# The volume per atom, density of states at the Fermi level and Fermi velocity of crystals with the rock-salt structure

This table holds calculated volume per atom, density of states at the Fermi level and Fermi velocity for 8 crystals with the rock-salt structure. The method was PBEsol, run in the unnamed code.

```
crystal  volume per atom (Å³)  DOS at the Fermi level (states/eV per atom)  mean Fermi velocity (×10⁵ m/s)
AlP                     15.95                                          0.3                             6.6
VN                       8.45                                          0.9                             4.5
TiN                      9.29                                          0.4                             7.4
ZrN                     11.79                                          0.3                            10.4
VSi                     14.12                                          1.0                             3.7
VO                       8.78                                          1.1                             4.6
NbC                     11.01                                          0.4                             8.2
ScBi                    26.20                                          0.2                             6.4
```

In most pairs of crystals, the one with the higher density of states at the Fermi level has the smaller volume per atom. VSi and TiN break the tendency. With 1.0 states/eV per atom, the density of states at the Fermi level of VSi is higher than the 0.4 states/eV per atom of TiN. Its volume per atom, 14.12 Å³, is larger than the 9.29 Å³ of TiN. In volume per atom, ScBi leads the table with 26.20 Å³. VN comes last with 8.45 Å³. 3 crystals in the table contain nitrogen. Their mean volume per atom is 9.84 Å³. The others average 15.21 Å³.